Below are 14 films with (001) faces that contain oxygen. For each one, the table shows the surface energy and mean nearest-neighbour distance that come out of our rigid-ion Morse calculations in LAMMPS 22 Jul 2025.

| crystal | crystal structure | film | surface energy (J/m²) | mean nearest-neighbour distance (Å) |
|---|---|---|---|---|
| MgZnO2(001) | I4_1/amd | 4.3 Å | 1.05 | 2.0835 |
| LiFeO2(001) | I4_1/amd | 4.1 Å | 2.18 | 2.0028 |
| CaSnO3(001) | Pnma | 8.4 Å | 1.78 | 2.0744 |
| Sc2SnO5(001) | Cmcm | 5.2 Å | 1.47 | 1.9884 |
| NiO(001) | rock salt | 12.6 Å | 1.11 | 2.0903 |
| Al2O3(001) | C2/m | 5.5 Å | 1.91 | 1.6999 |
| TiO2(001) | I4_1/amd | 7.2 Å | 1.31 | 1.9198 |
| ZrGeO4(001) | I4_1/a | 10.7 Å | 1.44 | 1.8222 |
| GeSnO4(001) | P2_1/c | 7.5 Å | 2.16 | 1.8427 |
| MgGeO3(001) | C2/m | 11.5 Å | 1.36 | 1.7600 |
| MgSnO3(001) | C2/m | 12.0 Å | 1.06 | 1.9763 |
| Mg3Zn2O5(001) | Immm | 15.1 Å | 1.96 | 2.0649 |
| Mg2ZnO3(001) | Immm | 13.5 Å | 1.99 | 2.0683 |
| Mg4Zn3O7(001) | C2/m | 13.4 Å | 1.59 | 2.0454 |

If we plot mean nearest-neighbour distance against surface energy for these crystals, we get no clear pattern. Of all these crystals, MgZnO2(001) shows the lowest surface energy at 1.05 J/m², while LiFeO2(001) reaches 2.18 J/m², the highest surface energy here.